The substitution energy, change in volume per atom and distance to the site's neighbours of 12 point defects in crystals that contain silicon were calculated with r2SCAN, using the unnamed code, and are collected in the table.

<table>
<tr><th>crystal</th><th>crystal structure</th><th>defect</th><th>substitution energy (eV)</th><th>change in volume (%)</th><th>mean distance to neighbours (Å)</th></tr>
<tr><td>W4Si5Ge3</td><td>Amm2</td><td>Al-doped, cell of 24 atoms</td><td>-0.79</td><td>-0.123</td><td>2.673</td></tr>
<tr><td>NiSi</td><td>P2_13</td><td>Ir-doped, cell of 32 atoms</td><td>-0.48</td><td>1.271</td><td>2.462</td></tr>
<tr><td>Ta2Si</td><td>I4/mcm</td><td>Ti-doped, cell of 24 atoms</td><td>-0.31</td><td>-0.278</td><td>3.006</td></tr>
<tr><td>NbSi2</td><td>P6_422</td><td>Ti-doped, cell of 27 atoms</td><td>-0.04</td><td>-0.415</td><td>2.686</td></tr>
<tr><td>Nb6AlSiC4</td><td>P-6m2</td><td>B-doped, cell of 48 atoms</td><td>-0.01</td><td>0.306</td><td>2.247</td></tr>
<tr><td>WSi2</td><td>P6_222</td><td>Cu-doped, cell of 27 atoms</td><td>0.01</td><td>0.220</td><td>2.599</td></tr>
<tr><td>Si9Sn</td><td>R3m</td><td>Sb-doped, cell of 40 atoms</td><td>0.40</td><td>-0.372</td><td>2.561</td></tr>
<tr><td>HfSi</td><td>Pnma</td><td>Nb-doped, cell of 32 atoms</td><td>0.51</td><td>-0.671</td><td>2.716</td></tr>
<tr><td>SiGe6Sn</td><td>P3m1</td><td>Sb-doped, cell of 32 atoms</td><td>0.55</td><td>0.454</td><td>2.636</td></tr>
<tr><td>NiSi2</td><td>fluorite</td><td>Be-doped, cell of 24 atoms</td><td>2.27</td><td>0.460</td><td>2.332</td></tr>
<tr><td>SiC</td><td>zinc blende</td><td>Fe-doped, cell of 54 atoms</td><td>3.73</td><td>0.119</td><td>1.898</td></tr>
<tr><td>Si3Ge3N8</td><td>P-6</td><td>S-doped, cell of 42 atoms</td><td>4.60</td><td>3.135</td><td>2.245</td></tr>
</table>

In most cases, the change in volume per atom is smaller where the distance to the site's neighbours is larger. The tendency does not hold for Ir-doped NiSi relative to Fe-doped SiC: with 2.462 Å against 1.898 Å, Ir-doped NiSi has the larger distance to the site's neighbours, but its change in volume per atom of 1.271 % is larger than that of Fe-doped SiC, 0.119 %. A similar departure occurs for Al-doped W4Si5Ge3 and Sb-doped Si9Sn. Although Al-doped W4Si5Ge3 has the larger distance to the site's neighbours (2.673 Å, compared with 2.561 Å for Sb-doped Si9Sn), the change in volume per atom of Al-doped W4Si5Ge3 is larger, at -0.123 % against -0.372 %. B-doped Nb6AlSiC4 and S-doped Si3Ge3N8 have nearly the same distance to the site's neighbours (2.247 Å and 2.245 Å), but their change in volume per atom differs clearly: 0.306 % against 3.135 %. Ti-doped Ta2Si has the largest distance to the site's neighbours in the table (3.006 Å), and Fe-doped SiC the smallest distance to the site's neighbours (1.898 Å). The energies given are for neutral defects, where atoms are exchanged with the pure elements.